This screening covers 6 crystals of space group Pmma. For each crystal, the density, lattice parameter c, bulk modulus and mean nearest-neighbour distance were computed at the PBEsol level using GPAW 26.7.0.

| crystal | density (g/cm³) | c (Å) | bulk modulus (GPa) | mean nearest-neighbour distance (Å) |
|---|---|---|---|---|
| S | 2.9 | 3.92 | 33.16 | 2.3240 |
| Se | 6.0 | 4.03 | 49.67 | 2.6513 |
| Te | 6.8 | 4.27 | 51.77 | 3.0913 |
| PtRe | 21.7 | 4.84 | 350.58 | 2.6882 |
| MgCd | 5.6 | 5.18 | 50.31 | 3.0114 |
| HfWO5 | 8.4 | 6.23 | 203.90 | 1.9150 |

- Of all crystals listed, PtRe has the highest bulk modulus (350.58 GPa). S has the lowest bulk modulus (33.16 GPa).
- There is a tendency for density and bulk modulus to move in the same direction. Crystals with a higher density mostly show a higher bulk modulus.
- Se and MgCd run against this trend. Se has the higher density (6.0 g/cm³ against 5.6 g/cm³). Yet its bulk modulus is lower, at 49.67 GPa against 50.31 GPa.